Using MACE-MPA-0+D3(BJ) in MACE 0.3.16, we obtain the outward shift of the neighbours and maximum shift of a host atom of 8 point defects in crystals that contain gallium. The table below lists the results.

```
crystal     crystal structure                                                                                defect  mean outward shift of neighbours (Å)  max. shift of a host atom (Å)
GaInS2                 P6_3mc         Ga-on-In antisite, +1.5% biaxial strain in the (0001) plane, cell of 32 atoms                                  −0.1                          0.176
Ga3InTeSe3               P3m1  Se vacancy (site 2 of 3), −2.4% biaxial strain in the (0001) plane, cell of 31 atoms                                  −0.3                          0.363
GaInO3                    R32                                                          In vacancy, cell of 39 atoms                                   0.1                          0.356
GaAs              zinc blende                                                   Ga-on-As antisite, cell of 32 atoms                                   0.0                          0.021
AlGa2As3                 P3m1                                                   As-on-Al antisite, cell of 24 atoms                                   0.1                          0.072
AlGaCu2O4               P-3m1                                                   Cu-on-Ga antisite, cell of 32 atoms                                   0.0                          0.033
Mg2Al3GaO8                 Cm                                     Ga-on-Al antisite (site 2 of 3), cell of 28 atoms                                   0.1                          0.076
Ga3InSeS3                P3m1                                     In-on-Ga antisite (site 1 of 3), cell of 32 atoms                                   0.1                          0.146
```

- Across the table, the maximum shift of a host atom gives no clear indication of the outward shift of the neighbours.
- For the crystals that contain indium, 4 in number, the mean maximum shift of a host atom is 0.260 Å, while the remaining crystals average 0.050 Å.
- The Se vacancy in Ga3InTeSe3 and the In vacancy in GaInO3 have nearly the same maximum shift of a host atom, 0.363 Å and 0.356 Å, but their outward shift of the neighbours differs clearly: −0.3 Å against 0.1 Å.